# Calculated elastic constant C44 and shear modulus of crystals of space group P-3m1

The table below lists the calculated elastic constant C44 and shear modulus of 10 crystals of space group P-3m1, obtained with PBEsol in ABINIT. As with any such study, the calculations do not show which of these crystals can be made, and some of them have only ever existed on paper.

<table>
<tr><th>crystal</th><th>C44 (GPa)</th><th>shear modulus (GPa)</th></tr>
<tr><td>K3I2Cl</td><td>11</td><td>7.1</td></tr>
<tr><td>Mg3P2</td><td>33</td><td>30.1</td></tr>
<tr><td>MgPb2SeS2</td><td>45</td><td>30.9</td></tr>
<tr><td>SnPb2SeS2</td><td>51</td><td>32.1</td></tr>
<tr><td>ScGa2InO6</td><td>99</td><td>80.7</td></tr>
<tr><td>Y2AlN3</td><td>112</td><td>99.7</td></tr>
<tr><td>AlGa2N3</td><td>144</td><td>170.4</td></tr>
<tr><td>Sc2AlN3</td><td>148</td><td>158.2</td></tr>
<tr><td>Hf2TiC3</td><td>196</td><td>184.3</td></tr>
<tr><td>Hf2TaC3</td><td>234</td><td>214.5</td></tr>
</table>

The elastic constant C44 spans from 11 GPa for K3I2Cl up to 234 GPa for Hf2TaC3. There is a general trend for the shear modulus to be higher where the elastic constant C44 is higher. Still, there are departures from the trend, such as Sc2AlN3 and AlGa2N3. Here Sc2AlN3 has the higher elastic constant C44, at 148 GPa against 144 GPa, while its shear modulus is lower, at 158.2 GPa against 170.4 GPa.